# Longitudinal speed of sound, density and elastic constant C44 of crystals of four elements

Below are longitudinal speed of sound, density and elastic constant C44 of 16 crystals of four elements, calculated with SevenNet-0 using SevenNet.

```json
[
  {"crystal": "Sc2Al3In2N7", "structure": "R3m", "longitudinal speed of sound (km/s)": 7.25, "density (g/cm³)": 5.6, "C44 (GPa)": 95.28},
  {"crystal": "Nb2VCN2", "structure": "P-3m1", "longitudinal speed of sound (km/s)": 7.43, "density (g/cm³)": 7.3, "C44 (GPa)": 94.07},
  {"crystal": "HfTaSiC", "structure": "R3m", "longitudinal speed of sound (km/s)": 4.88, "density (g/cm³)": 11.2, "C44 (GPa)": 88.28},
  {"crystal": "BaSrHf2O6", "structure": "Fm-3m", "longitudinal speed of sound (km/s)": 6.18, "density (g/cm³)": 7.8, "C44 (GPa)": 87.03},
  {"crystal": "LaGa2BiO6", "structure": "P4/mmm", "longitudinal speed of sound (km/s)": 5.90, "density (g/cm³)": 8.1, "C44 (GPa)": 85.45},
  {"crystal": "LaLuSc2O6", "structure": "P-3m1", "longitudinal speed of sound (km/s)": 6.28, "density (g/cm³)": 5.8, "C44 (GPa)": 72.01},
  {"crystal": "CaHfO2F2", "structure": "R3m", "longitudinal speed of sound (km/s)": 5.65, "density (g/cm³)": 6.4, "C44 (GPa)": 69.94},
  {"crystal": "SrCaHf2O6", "structure": "P4/mmm", "longitudinal speed of sound (km/s)": 6.46, "density (g/cm³)": 6.9, "C44 (GPa)": 67.69},
  {"crystal": "TaInSi2O8", "structure": "I-4m2", "longitudinal speed of sound (km/s)": 7.31, "density (g/cm³)": 6.1, "C44 (GPa)": 66.65},
  {"crystal": "Sc2TiBiO6", "structure": "R3", "longitudinal speed of sound (km/s)": 5.78, "density (g/cm³)": 5.8, "C44 (GPa)": 49.16},
  {"crystal": "Mg2ZnCdO4", "structure": "R-3m", "longitudinal speed of sound (km/s)": 6.43, "density (g/cm³)": 5.6, "C44 (GPa)": 48.17},
  {"crystal": "ScAlBi2O6", "structure": "R3", "longitudinal speed of sound (km/s)": 4.70, "density (g/cm³)": 7.7, "C44 (GPa)": 44.59},
  {"crystal": "Mg2Zn5CdO8", "structure": "R3m", "longitudinal speed of sound (km/s)": 5.76, "density (g/cm³)": 5.0, "C44 (GPa)": 27.89},
  {"crystal": "MgInAsSe", "structure": "R3m", "longitudinal speed of sound (km/s)": 3.90, "density (g/cm³)": 4.3, "C44 (GPa)": 15.42},
  {"crystal": "SrAgSCl", "structure": "P4/nmm", "longitudinal speed of sound (km/s)": 3.26, "density (g/cm³)": 4.6, "C44 (GPa)": 4.05},
  {"crystal": "RbAuC2N2", "structure": "R-3", "longitudinal speed of sound (km/s)": 1.91, "density (g/cm³)": 3.4, "C44 (GPa)": 2.66}
]
```

Of all entries, HfTaSiC has the highest density (11.2 g/cm³) and RbAuC2N2 the lowest (3.4 g/cm³). On the whole, elastic constant C44 follows density: where the density is higher, the elastic constant C44 tends to be higher. Compare ScAlBi2O6 with Sc2Al3In2N7. ScAlBi2O6 has the higher density, 7.7 g/cm³ against 5.6 g/cm³, and still its elastic constant C44 of 44.59 GPa is lower than the 95.28 GPa of Sc2Al3In2N7. The mean density is 8.1 g/cm³ among the 4 crystals that contain hafnium and 5.8 g/cm³ among the others. Close in density, at 7.8 g/cm³ and 7.7 g/cm³, the crystals BaSrHf2O6 and ScAlBi2O6 are far apart in elastic constant C44, at 87.03 GPa and 44.59 GPa.